Change in volume per atom and distance to the site's neighbours of barium-doped crystals

The following table gives change in volume per atom and distance to the site's neighbours for 9 barium-doped crystals, as calculated by GPAW at the PBEsol level.

```
crystal     crystal structure                      defect  change in volume (%)  mean distance to neighbours (Å)
RbMgH3       cubic perovskite  Ba-doped, cell of 40 atoms                   2.1                             2.78
PbF2                 fluorite  Ba-doped, cell of 24 atoms                   1.8                             2.63
SrB4S7                 Pmn2_1  Ba-doped, cell of 48 atoms                   0.9                             3.28
Sr2Sc2As2C              P-6m2  Ba-doped, cell of 28 atoms                   0.9                             3.05
SrB6                    Pm-3m  Ba-doped, cell of 56 atoms                   0.7                             3.09
SrSi2                  P4_132  Ba-doped, cell of 48 atoms                   0.6                             3.30
K3ZnH5                 I4/mcm  Ba-doped, cell of 36 atoms                  -0.2                             2.89
RbI                 CsCl type  Ba-doped, cell of 32 atoms                  -0.3                             3.64
Rb2ZnNiCl6              P-3m1  Ba-doped, cell of 30 atoms                  -2.4                             3.41
```

Crystals with a larger distance to the site's neighbours tend to have a smaller change in volume per atom. Ba-doped SrB4S7 departs from the tendency relative to Ba-doped K3ZnH5: distance to the site's neighbours 3.28 Å against 2.89 Å, change in volume per atom 0.9 % against -0.2 %. Its change in volume per atom is thus larger although its distance to the site's neighbours is larger. The largest value of change in volume per atom belongs to Ba-doped RbMgH3 (2.1 %), the smallest to Ba-doped Rb2ZnNiCl6 (-2.4 %).